# Crystals with the fcc structure: Fermi velocity, density and mean nearest-neighbour distance

Each row is one of 17 crystals with the fcc structure. The Fermi velocity, density and mean nearest-neighbour distance come from calculations with r2SCAN. The program was VASP 6.6.1.

| crystal | mean Fermi velocity (×10⁵ m/s) | density (g/cm³) | mean nearest-neighbour distance (Å) |
|---|---|---|---|
| Mn | 4.31 | 8.769 | 2.45 |
| Co | 5.41 | 9.020 | 2.48 |
| Tc | 7.11 | 11.418 | 2.72 |
| Re | 7.76 | 20.980 | 2.75 |
| Mo | 5.57 | 10.017 | 2.82 |
| Ag | 14.66 | 10.353 | 2.90 |
| Ga | 16.81 | 6.477 | 2.93 |
| Ta | 5.86 | 16.081 | 2.98 |
| Cd | 15.13 | 8.560 | 3.14 |
| Sb | 14.20 | 7.460 | 3.37 |
| Sn | 15.73 | 7.183 | 3.39 |
| Bi | 12.80 | 11.056 | 3.54 |
| Y | 3.31 | 4.451 | 3.61 |
| Pm | 4.54 | 6.968 | 3.66 |
| Na | 11.07 | 1.031 | 3.74 |
| Ac | 4.06 | 8.158 | 4.03 |
| Ba | 2.24 | 3.425 | 4.55 |

Of all the crystals here, Ga has the highest Fermi velocity: 16.81 ×10⁵ m/s. At the other end sits Ba, with 2.24 ×10⁵ m/s. There is no clear link between mean nearest-neighbour distance and Fermi velocity in this table. With 2.93 Å and 2.98 Å, Ga and Ta are nearly level in mean nearest-neighbour distance. In Fermi velocity they differ clearly: 16.81 ×10⁵ m/s against 5.86 ×10⁵ m/s.